## Table of orbital moment of the most magnetic element and net spin moment per atom for crystals of four elements

Listed here are 12 crystals of four elements with their orbital moment of the most magnetic element and net spin moment per atom. The values come from calculations with PBEsol, run in VASP 6.6.1.

```
crystal     structure  orbital moment of the most magnetic element (μB)  net moment per atom (μB)
FeCoNiPt         Pmmm                                             0.062                      1.39
ZnFe2Co4Si     P4/nmm                                             0.052                      1.25
Mn2AlCo4Ge     P4/nmm                                             0.015                      1.13
Mn2AlCo4Ge     P4/mmm                                             0.015                      1.13
MnZnNiRh         Pmmm                                             0.015                      1.04
CoPdPtRu         Pmmm                                             0.040                      0.63
FeCu3Se2S2      P-42m                                             0.042                      0.38
FeCu3Se2S2       Cmm2                                             0.063                      0.38
SrMnSeO6         P312                                            -0.020                      0.33
CaLa2MnO6         R-3                                            -0.023                      0.30
La2MgMnO6         R-3                                            -0.021                      0.30
La2MnZnO6         R-3                                            -0.022                      0.30
```

FeCu3Se2S2 (Cmm2) shows the highest orbital moment of the most magnetic element in the table (0.063 μB), while CaLa2MnO6 shows the lowest (-0.023 μB). In most cases, a crystal whose net spin moment per atom is larger also has a higher orbital moment of the most magnetic element. Mn2AlCo4Ge (P4/nmm) runs against this tendency: its net spin moment per atom of 1.13 μB is larger than that of FeCu3Se2S2 (Cmm2) (0.38 μB), yet its orbital moment of the most magnetic element, 0.015 μB, is lower than the 0.063 μB of FeCu3Se2S2 (Cmm2). Averaged over the 4 crystals that contain oxygen, the orbital moment of the most magnetic element is -0.021 μB, against 0.038 μB for the rest.